Listed below are 10 crystals of space group P3m1 with their minimum direct gap, effective hole mass and volume per atom. All values were calculated with SCAN, using VASP.

```
crystal	minimum direct gap (eV)	hole mass (mₑ)	volume per atom (Å³)
Pb4Te3Se	1.26	0.56	41.13
Cd4Te3Se	0.67	0.21	33.23
Mg4Te3Se	2.58	0.56	31.59
AlInAs2	0.92	0.17	25.37
AlInAsP	1.24	0.22	24.08
AlInP2	2.03	0.33	22.82
In3BN4	0.38	0.17	13.25
InAlN2	1.33	0.49	12.87
YAlO3	3.78	1.32	12.05
Al2BN3	5.02	0.79	8.94
```

On the whole, the minimum direct gap is larger where the effective hole mass is larger. Not every pair follows the tendency. Pb4Te3Se has a larger effective hole mass than AlInP2 (0.56 mₑ and 0.33 mₑ), but its minimum direct gap is smaller (1.26 eV and 2.03 eV).